Band gaps of crystals of three elements from calculation

The band gaps in this table belong to 7 crystals of three elements and result from calculations with LDA in FLEUR MaX-R8.1. The crystal structures were relaxed with rev-vdW-DF2 before these calculations. Note the difference in origin: the calculations give the other values, while the formula gives the mean atomic mass.

```
crystal    structure  mean atomic mass (u)  band gap (eV)
Al2Ge2O5       P-3m1                 31.02           0.00
ZrSnCl6        P-31m                 52.83           2.28
ZrSn2S6        P-3m1                 57.89           0.81
SnPbCl4         P2/m                 77.95           2.04
GeSb4Se4       P-3m1                 97.28           0.00
BiTeCl        P6_3mc                124.01           1.07
Au2Ge2Te5      P-3m1                130.80           0.00
```

Knowing the band gap of a crystal here tells you little about its mean atomic mass.